## Band gap, electron affinity and ionisation energy of films that contain gallium from calculation

Below are the calculated band gap, electron affinity and ionisation energy of 10 films that contain gallium. All values come from PBE+D3 calculations in SIESTA 5.4.2. Before these calculations, all structures had been relaxed with PBEsol.

| crystal | crystal structure | film | band gap (eV) | electron affinity (eV) | ionisation energy (eV) |
|---|---|---|---|---|---|
| GaIn2As3(11-20) | P3m1 | 4.2 Å | 1.683 | 3.403 | 5.086 |
| Ga2O3(100) | C2/m | 17.9 Å | 2.195 | 4.787 | 6.983 |
| AlGa4Sb5(11-20) | R3m | 4.3 Å | 1.141 | 3.558 | 4.699 |
| GaAlAs2(11-20) | P3m1 | 4.0 Å | 1.959 | 3.551 | 5.510 |
| Al3Ga2As3P2(100) | Imm2 | 5.9 Å | 0.196 | 4.922 | 5.118 |
| GaIn2As2P(010) | Imm2 | 6.2 Å | 0.163 | 4.581 | 4.744 |
| AlGa2P3(100) | I-4m2 | 3.9 Å | 2.040 | 3.582 | 5.623 |
| AlGaInN3(001) | P2_1 | 14.7 Å | 1.742 | 4.287 | 6.029 |
| GaBSbAs(11-20) | R3m | 3.8 Å | 1.185 | 3.888 | 5.073 |
| Al3Ga2SbAs4(11-20) | R3m | 4.1 Å | 1.707 | 3.504 | 5.210 |

Crystals with a larger band gap mostly have a higher ionisation energy as well. GaBSbAs(11-20) does not follow this tendency: its band gap is larger than that of Al3Ga2As3P2(100) (1.185 eV compared with 0.196 eV), yet its ionisation energy is lower (5.073 eV compared with 5.118 eV).

A mean band gap of 0.800 eV is found for the 3 crystals that contain phosphorus, against 1.659 eV for the remaining ones. Among these crystals, the band gap is largest for Ga2O3(100), at 2.195 eV, and smallest for GaIn2As2P(010), at 0.163 eV.